# Crystals that contain strontium: calculated minimum direct gap and effective electron mass

Here we compare 15 crystals that contain strontium in terms of their minimum direct gap and effective electron mass. The values were computed with PBE, using VASP 6.6.1. Before these calculations, all structures were relaxed with PBEsol. The mean atomic mass column needs no calculation, since it is fixed by the formula of each crystal.

```
crystal         structure  minimum direct gap (eV)  electron mass (mₑ)  mean atomic mass (u)
Sr3P2O8              R-3m                    5.911                0.45                    35
Sr3Nb2O8             R-3m                    4.430                0.44                    44
Sr2HfSnO6            I4/m                    4.292                0.39                    57
Sr3V2O8              R-3m                    3.833                2.07                    38
SrZrAl2O6             R32                    3.642                1.86                    33
BaSrZr2O6           I-42m                    3.600                0.72                    50
BaSrZr2O6          P4/mmm                    3.540                0.49                    50
BaSrZr2O6           Fm-3m                    3.295                0.49                    50
Sr2HfTiO6            P4/m                    2.700                0.67                    50
BaSrHfPbO6          F-43m                    2.553                0.33                    71
SrLi4Se2I2         P4/mmm                    2.078                0.56                    59
Sr3Bi2O8             R-3m                    1.228                0.28                    62
SrSnS3               Pnma                    1.073                0.66                    61
BaSrIn2As2             Pm                    0.827                0.36                   101
Ba3SrZr2Pb2O12       I4mm                    0.722                0.22                    64
```

- The effective electron mass is largest for Sr3V2O8 (2.07 mₑ) and smallest for Ba3SrZr2Pb2O12 (0.22 mₑ).
- The effective electron mass and the mean atomic mass broadly run against each other: where the effective electron mass is larger, the mean atomic mass is usually lower.
- The tendency breaks down for SrSnS3 and Sr3Nb2O8: SrSnS3 has the larger effective electron mass of the two (0.66 mₑ against 0.44 mₑ), yet its mean atomic mass (61 u) is higher than that of Sr3Nb2O8 (44 u).